Results of a calculation of shear modulus and minimum optical phonon frequency for crystals of three elements

For this numerical experiment the shear modulus and minimum optical phonon frequency of 9 crystals of three elements were calculated with GFN1-xTB, using tblite, and the results are collected in the following table.

| crystal | structure | shear modulus (GPa) | min. optical phonon at Γ (cm⁻¹) |
|---|---|---|---|
| Al8As5P3 | P2 | 32.3 | 69 |
| Al4AsP3 | I-42m | 36.0 | 101 |
| Al6P5N | C222 | 36.4 | 109 |
| HfTi5N6 | P2/m | 109.8 | 110 |
| In8As5P3 | P2 | 17.7 | 25 |
| Al3Ga4As7 | P1 | 28.9 | 63 |
| NaAg4Br5 | C2/m | 10.1 | 32 |
| Si2Ge3Sn | C222 | 31.9 | 44 |
| GaInP2 | R3m | 32.5 | 54 |

A general tendency emerges from the data, in that a higher shear modulus is usually found in crystals with a higher minimum optical phonon frequency. One pair that departs from this trend is Al8As5P3 and GaInP2. Although the minimum optical phonon frequency of Al8As5P3 is higher (69 cm⁻¹ compared with 54 cm⁻¹), its shear modulus of 32.3 GPa is lower than the 32.5 GPa found for GaInP2.